I calculated the minimum direct gap, effective hole mass and effective electron mass of 8 crystals that contain sulfur with WC, using FLEUR MaX-R8.1, and collect the results in the table below. I took the crystal structures from earlier relaxations performed with r2SCAN. Unlike the other columns, the mean atomic mass is not a result of the calculations but is fixed by the formula.

```
crystal,mean atomic mass (u),minimum direct gap (eV),hole mass (mₑ),electron mass (mₑ)
LaTlS2 (R-3m),102,2.5,0.4,0.924
LiAlS2 (P6_3/mmc),25,2.3,0.8,0.498
PbS (P6_3/mmc),120,1.3,0.3,0.272
K3SF (Pm-3m),34,2.4,1.0,0.328
CdS (wurtzite),72,1.0,0.3,0.113
Zr2As2S (P-3m1),73,0.8,0.3,0.482
ZnS (wurtzite),49,2.1,0.4,0.168
AlAuS2 (P6_3/mmc),72,1.7,0.6,0.297
```

As a rule, though not without exception, a crystal with a larger effective hole mass also has a larger minimum direct gap here. This does not hold for LiAlS2 and LaTlS2. Although LiAlS2 has the larger effective hole mass (0.8 mₑ against 0.4 mₑ), its minimum direct gap (2.3 eV) is smaller than that of LaTlS2 (2.5 eV). Of the crystals in the table, LaTlS2 has the largest minimum direct gap, 2.5 eV, and Zr2As2S has the smallest, 0.8 eV.